# Calculated volume per atom and band gap of crystals of space group I4_1md that contain sulfur

The table below lists the volume per atom and band gap of 9 crystals of space group I4_1md that contain sulfur, all calculated with PBEsol in VASP.

```
crystal	volume per atom (Å³)	band gap (eV)
Sr2S3	24.144	1.20
V2SO2	14.086	0.00
In2TeS2	31.055	1.54
VGeS4	18.531	0.00
BaSrS3	26.279	1.39
Ga2TeS2	25.120	1.99
Ba2S3	27.551	1.49
NbS	15.130	0.00
GdAgSeS	22.711	0.66
```

- Of all the crystals here, In2TeS2 has the largest volume per atom, at 31.055 Å³, and V2SO2 the smallest volume per atom, at 14.086 Å³.
- As a loose trend, the band gap is larger in those crystals whose volume per atom is larger.
- One pair that breaks the pattern is Ba2S3 and Ga2TeS2. Although Ba2S3 has a larger volume per atom (27.551 Å³, compared with 25.120 Å³ for Ga2TeS2), its band gap is smaller (1.49 eV, compared with 1.99 eV).